For 15 point defects in crystals that contain tellurium, the defect formation energy and maximum gap near the Fermi level were calculated with PBEsol in VASP and collected in the table below.

| crystal | crystal structure | defect | defect formation energy (eV) | max. gap near the Fermi level (eV) |
|---|---|---|---|---|
| Zn4Te2SeS | P-42m | S-on-Se antisite, cell of 32 atoms | -0.145 | 0.9 |
| Ge4TeSeS2 | – | Ge-on-Te antisite, sheet, cell of 32 atoms | 1.861 | 0.6 |
| SnPb4TeSe4 | R3m | Pb vacancy (site 1 of 4), cell of 29 atoms | 1.662 | 0.3 |
| K4SnTe4 | P-43m | Sn vacancy, cell of 35 atoms | 3.445 | 0.8 |
| Zn4TeSe2S | P-42m | S-on-Se antisite, cell of 32 atoms | -0.204 | 1.0 |
| Sb4Te3Se3 | – | Te vacancy (site 1 of 3), sheet, cell of 19 atoms | 1.318 | 0.3 |
| Ga6Te2Se3S | – | Te-on-Se antisite (site 1 of 2), sheet, cell of 36 atoms | 0.501 | 2.0 |
| Na2Cu2TeO6 | C2/m | H interstitial, cell of 34 atoms | -0.347 | 0.3 |
| Ge3PbTe4 | Cm | Ge-on-Te antisite (site 3 of 3), cell of 24 atoms | 1.569 | 0.2 |
| CaMgTe2 | P3m1 | Ca vacancy, +1.2% biaxial strain in the (0001) plane, cell of 35 atoms | 4.767 | 1.0 |
| MgCd3Te2Se2 | Pm | Se vacancy (next to 4 Cd), cell of 31 atoms | 2.655 | 1.1 |
| WTeSe | – | W-on-Te antisite, sheet, cell of 36 atoms | 5.311 | 0.8 |
| BiSb3Te6 | – | Sb-on-Te antisite (site 2 of 6), sheet, cell of 20 atoms | 0.882 | 0.6 |
| AlGaAg2Te4 | I-4 | Ag vacancy (site 2 of 2), cell of 31 atoms | 0.665 | 0.8 |
| SbAsTe2S | – | S vacancy, sheet, cell of 34 atoms | 1.157 | 0.5 |

- No crystal in the table exceeded the W-on-Te antisite in WTeSe in defect formation energy, which came to 5.311 eV, and none fell below the H interstitial in Na2Cu2TeO6, at -0.347 eV.
- Sorting the crystals by maximum gap near the Fermi level left their values of defect formation energy without any clear pattern.
- The 5 crystals that contain sulfur had a mean defect formation energy of 0.634 eV, the others a mean of 2.193 eV.

Only neutral defects were considered, and the energies assumed exchange of atoms with the pure elements.